Young's modulus, bulk modulus and volume per atom across a set of crystals of four elements

For this exercise we calculated the Young's modulus, bulk modulus and volume per atom of 6 crystals of four elements with PET-MAD-S 1.6, using UPET, and collected the results in the table. The mean atomic mass is included for comparison. It is taken from the formula and does not depend on the calculations.

| crystal | structure | Young's modulus (GPa) | bulk modulus (GPa) | mean atomic mass (u) | volume per atom (Å³) |
|---|---|---|---|---|---|
| Mg2Cd2HgSe5 | R3m | 42 | 48 | 86.9 | 28.0 |
| Al2Ga2SbAs3 | R3m | 92 | 62 | 67.5 | 24.3 |
| Al12Sb3As8P | Cm | 93 | 63 | 55.0 | 24.2 |
| Ta3NbGe2Se2 | C2 | 242 | 168 | 117.4 | 17.5 |
| ReWMoO9 | P3m1 | 293 | 222 | 50.8 | 13.5 |
| Sc3AlIn2N6 | C2/m | 330 | 199 | 39.6 | 11.2 |

In most cases, the crystal with the higher Young's modulus also has the higher bulk modulus. Sc3AlIn2N6 and ReWMoO9 go against this. The Young's modulus is higher for Sc3AlIn2N6 (330 GPa) than for ReWMoO9 (293 GPa), whereas the bulk modulus of Sc3AlIn2N6, 199 GPa, is lower than that of ReWMoO9, 222 GPa. The bulk modulus ranges from 48 GPa for Mg2Cd2HgSe5 to 222 GPa for ReWMoO9.